**Computed effective electron mass and band gap of crystals of space group C2/m that contain oxygen**

The table lists the effective electron mass and band gap of 7 crystals of space group C2/m that contain oxygen, calculated with r2SCAN+D3(BJ) in VASP. Mean atomic masses are taken from the chemical formulas, not from the calculations.

| crystal | electron mass (mₑ) | band gap (eV) | mean atomic mass (u) |
|---|---|---|---|
| MgCdH4O4 | 0.38 | 3.09 | 20 |
| ZrMo2O8 | 1.01 | 3.32 | 37 |
| ZrHfMo4O16 | 1.04 | 3.37 | 41 |
| In2Ge2O7 | 0.26 | 2.70 | 44 |
| Sn2O3 | 0.36 | 1.55 | 57 |
| Sb2S2O | 0.39 | 1.44 | 65 |
| Cs2AgAuO2 | 0.92 | 1.56 | 100 |

Of the crystals in the table, ZrHfMo4O16 has the largest band gap, at 3.37 eV, and Sb2S2O has the smallest band gap, at 1.44 eV. The band gap mostly decreases as the mean atomic mass increases, with some exceptions. Compare ZrHfMo4O16 and MgCdH4O4: the mean atomic mass is 41 u for ZrHfMo4O16 and 20 u for MgCdH4O4, so ZrHfMo4O16 has the higher mean atomic mass. Its band gap is nevertheless larger, at 3.37 eV against 3.09 eV.